Summary of band gap and density in crystals of space group Pmm2 that contain oxygen

Using SIESTA 5.4.2 with WC, we computed the band gap and density of 15 crystals of space group Pmm2 that contain oxygen. The table summarizes the results.

```
crystal     band gap (eV)  density (g/cm³)
CaZnSO                1.9              3.8
CsGaSeO               0.0              4.9
CrW2MoO12             0.9              5.4
Ba2ZrTiO6             2.3              6.1
W3MoO12               0.2              6.3
Sr2ScTaO6             1.3              6.3
Sr2TaBiO6             1.7              6.6
HfWO5                 0.2              7.4
AlBiO3                0.0              7.7
ZrHf2SiO8             1.6              7.9
ZrTi2Pb3O9            2.1              8.0
ZrHf2VO8              0.0              8.2
ZrHf2GeO8             1.0              8.3
ZrHf2NbO8             0.0              8.5
ZrHf2Pb3O9            2.2              9.5
```

In this set, the density is highest for ZrHf2Pb3O9 (9.5 g/cm³) and lowest for CaZnSO (3.8 g/cm³). In this table, density and band gap show no clear relation. Compare ZrHf2VO8 and ZrHf2GeO8. Their densities are close, 8.2 g/cm³ and 8.3 g/cm³, yet their band gaps are 0.0 eV and 1.0 eV.